### Computed bulk modulus and lattice parameter a for a set of crystals with the cubic perovskite structure that contain fluorine

The table below lists the bulk modulus and lattice parameter a of 11 crystals with the cubic perovskite structure that contain fluorine, all calculated with PET-MAD-S 1.6 in UPET.

<table>
<tr><th>crystal</th><th>bulk modulus (GPa)</th><th>a (Å)</th></tr>
<tr><td>MgAuF3</td><td>101</td><td>3.938</td></tr>
<tr><td>KMgF3</td><td>81</td><td>3.975</td></tr>
<tr><td>RbMgF3</td><td>72</td><td>4.056</td></tr>
<tr><td>ZnTlF3</td><td>81</td><td>4.117</td></tr>
<tr><td>BaNaF3</td><td>62</td><td>4.202</td></tr>
<tr><td>BaCuF3</td><td>74</td><td>4.217</td></tr>
<tr><td>LiCdF3</td><td>67</td><td>4.337</td></tr>
<tr><td>CsHgF3</td><td>58</td><td>4.586</td></tr>
<tr><td>KBaF3</td><td>48</td><td>4.657</td></tr>
<tr><td>CsSnF3</td><td>50</td><td>4.728</td></tr>
<tr><td>CsPbF3</td><td>43</td><td>4.830</td></tr>
</table>

The bulk modulus is highest for MgAuF3 (101 GPa) and lowest for CsPbF3 (43 GPa). On the whole, the bulk modulus is lower in crystals whose lattice parameter a is larger, although not in every case. Compare ZnTlF3 with RbMgF3. Although ZnTlF3 has the larger lattice parameter a (4.117 Å versus 4.056 Å), its bulk modulus of 81 GPa is higher than that of RbMgF3, which is 72 GPa.